# Calculated formation energy and mean nearest-neighbour distance for crystals of space group Cm that contain phosphorus

Below are 10 crystals of space group Cm that contain phosphorus. For each, the table gives formation energy and mean nearest-neighbour distance, calculated with AM05 in SIESTA.

```json
[
  {"crystal": "Al5AsP4", "formation energy (eV/atom)": -0.5071, "mean nearest-neighbour distance (Å)": 2.386},
  {"crystal": "GaSb2AsP2", "formation energy (eV/atom)": 0.0964, "mean nearest-neighbour distance (Å)": 2.498},
  {"crystal": "Al2GaAsP2", "formation energy (eV/atom)": -0.4408, "mean nearest-neighbour distance (Å)": 2.393},
  {"crystal": "Ga8SbAsP6", "formation energy (eV/atom)": -0.3301, "mean nearest-neighbour distance (Å)": 2.391},
  {"crystal": "Ga2AsP", "formation energy (eV/atom)": -0.3703, "mean nearest-neighbour distance (Å)": 2.398},
  {"crystal": "Ga6In2SbAsP6", "formation energy (eV/atom)": -0.2717, "mean nearest-neighbour distance (Å)": 2.420},
  {"crystal": "AlGa3Sb3P", "formation energy (eV/atom)": -0.1715, "mean nearest-neighbour distance (Å)": 2.521},
  {"crystal": "In2AsP", "formation energy (eV/atom)": -0.2240, "mean nearest-neighbour distance (Å)": 2.589},
  {"crystal": "Al2AsP", "formation energy (eV/atom)": -0.4720, "mean nearest-neighbour distance (Å)": 2.405},
  {"crystal": "GaIn2AsP2", "formation energy (eV/atom)": -0.2313, "mean nearest-neighbour distance (Å)": 2.483}
]
```

Crystals with a larger mean nearest-neighbour distance mostly have a higher formation energy as well. The trend is not strict. Not every crystal fits. Al2AsP has a larger mean nearest-neighbour distance than Ga8SbAsP6 (2.405 Å against 2.391 Å), but a lower formation energy (-0.4720 eV/atom against -0.3301 eV/atom). The same happens with In2AsP and GaSb2AsP2. Here In2AsP has a larger mean nearest-neighbour distance (2.589 Å, compared with 2.498 Å for GaSb2AsP2). Its formation energy, however, is lower. The values are -0.2240 eV/atom for In2AsP and 0.0964 eV/atom for GaSb2AsP2.